## Calculated formation energy and transverse speed of sound of crystals of space group Cm

The table lists the formation energy and transverse speed of sound of 8 crystals of space group Cm. All values were calculated with PET-OMat-S in UPET.

<table>
<tr><th>crystal</th><th>formation energy (eV/atom)</th><th>transverse speed of sound (km/s)</th></tr>
<tr><td>CsGeBr2Cl</td><td>-1.3520</td><td>1.22</td></tr>
<tr><td>Ir3TeSe5</td><td>-0.2961</td><td>2.15</td></tr>
<tr><td>ZnHgS2</td><td>-0.4600</td><td>1.95</td></tr>
<tr><td>Al2In4Sb3As3</td><td>-0.1740</td><td>2.12</td></tr>
<tr><td>Ga5InAs2P4</td><td>-0.3450</td><td>3.02</td></tr>
<tr><td>Cd12TeSe9S2</td><td>-0.6103</td><td>1.72</td></tr>
<tr><td>YScN2</td><td>-1.8257</td><td>4.97</td></tr>
<tr><td>Ga3In4Sb4As3</td><td>-0.1702</td><td>2.15</td></tr>
</table>

The transverse speed of sound and the formation energy show no clear relation in this table. The 3 crystals that contain indium have a mean formation energy of -0.2297 eV/atom. The others have a mean of -0.9088 eV/atom. At -0.1702 eV/atom, the formation energy of Ga3In4Sb4As3 is the highest in the set. The formation energy of YScN2 is the lowest, at -1.8257 eV/atom.